## Survey of films that contain lanthanum with respect to surface energy and work function

This section reports calculated surface energy and work function for 9 films that contain lanthanum. All values were obtained with PBEsol as implemented in GPAW.

```
crystal        crystal structure    film  surface energy (J/m²)  work function (eV)
LaSn3(111)            Cu3Au type   5.5 Å                   0.68                3.65
LiLaBi2(100)              P4/nmm   6.8 Å                   0.96                3.10
LaAgSb2(100)              P4/nmm   8.8 Å                   0.99                3.87
LaCu2Sn2(100)             P4/nmm   4.5 Å                   1.04                4.10
LaAu3(0001)             P6_3/mmc   7.1 Å                   1.07                3.74
LaIrGe3(100)                I4mm   8.8 Å                   1.16                4.19
LaYAl6(11-20)              P-6m2  16.1 Å                   1.30                3.69
LaIrSi3(100)                I4mm   8.5 Å                   1.43                4.11
LaCo2Ge2(100)             I4/mmm   8.0 Å                   1.56                4.12
```

The surface energy ranges from 0.68 J/m² for LaSn3(111) to 1.56 J/m² for LaCo2Ge2(100). As a rule, the crystals whose work function is larger are also those whose surface energy is higher. The tendency is not without exceptions. The tendency does not hold for LaCu2Sn2(100) and LaYAl6(11-20): with 4.10 eV the work function of LaCu2Sn2(100) is larger than the 3.69 eV of LaYAl6(11-20), while the surface energy of LaCu2Sn2(100), 1.04 J/m², is lower than that of LaYAl6(11-20), 1.30 J/m². The comparison of LaIrGe3(100) with LaIrSi3(100) gives a further counterexample. Here LaIrGe3(100) has the larger work function (4.19 eV versus 4.11 eV), and its surface energy, at 1.16 J/m², is nevertheless lower than the value of 1.43 J/m² for LaIrSi3(100). With a work function of 4.10 eV, LaCu2Sn2(100) is close to LaCo2Ge2(100) (4.12 eV). Their surface energies, however, are clearly different: 1.04 J/m² for LaCu2Sn2(100) and 1.56 J/m² for LaCo2Ge2(100).